For 10 crystals that contain cobalt we calculated the volume per atom and density with MACE-MPA-0 in MACE 0.3.16, and the results are gathered in the table below. Unlike the other columns, the mean atomic mass comes straight from the formula rather than from the calculations.

<table>
<tr><th>crystal</th><th>structure</th><th>mean atomic mass (u)</th><th>volume per atom (Å³)</th><th>density (g/cm³)</th></tr>
<tr><td>YCo2Ir3</td><td>Cmmm</td><td>130.6</td><td>15.973</td><td>13.574</td></tr>
<tr><td>MnCoGe2</td><td>P6/mmm</td><td>64.8</td><td>14.383</td><td>7.479</td></tr>
<tr><td>AlCoW</td><td>P3_112</td><td>89.9</td><td>13.384</td><td>11.156</td></tr>
<tr><td>Co3Au</td><td>Cu3Au type</td><td>93.4</td><td>12.682</td><td>12.235</td></tr>
<tr><td>TaCo5CuRu</td><td>Pmm2</td><td>80.0</td><td>12.205</td><td>10.889</td></tr>
<tr><td>HfBe2Co</td><td>Heusler</td><td>63.9</td><td>12.011</td><td>8.829</td></tr>
<tr><td>FeCo</td><td>Cmmm</td><td>57.4</td><td>11.600</td><td>8.215</td></tr>
<tr><td>Fe2CoNi2</td><td>I4/mmm</td><td>57.6</td><td>11.533</td><td>8.294</td></tr>
<tr><td>Mn2Co</td><td>Fmmm</td><td>56.3</td><td>10.830</td><td>8.627</td></tr>
<tr><td>Mn3CoB2</td><td>Fmm2</td><td>40.9</td><td>8.646</td><td>7.854</td></tr>
</table>

The volume per atom ranges from 8.646 Å³ for Mn3CoB2 up to 15.973 Å³ for YCo2Ir3. There is a general tendency for the volume per atom to be larger in crystals whose mean atomic mass is higher, with some exceptions. Co3Au and MnCoGe2 break the pattern: Co3Au has the higher mean atomic mass of the two (93.4 u versus 64.8 u), and still its volume per atom (12.682 Å³) is smaller than that of MnCoGe2 (14.383 Å³).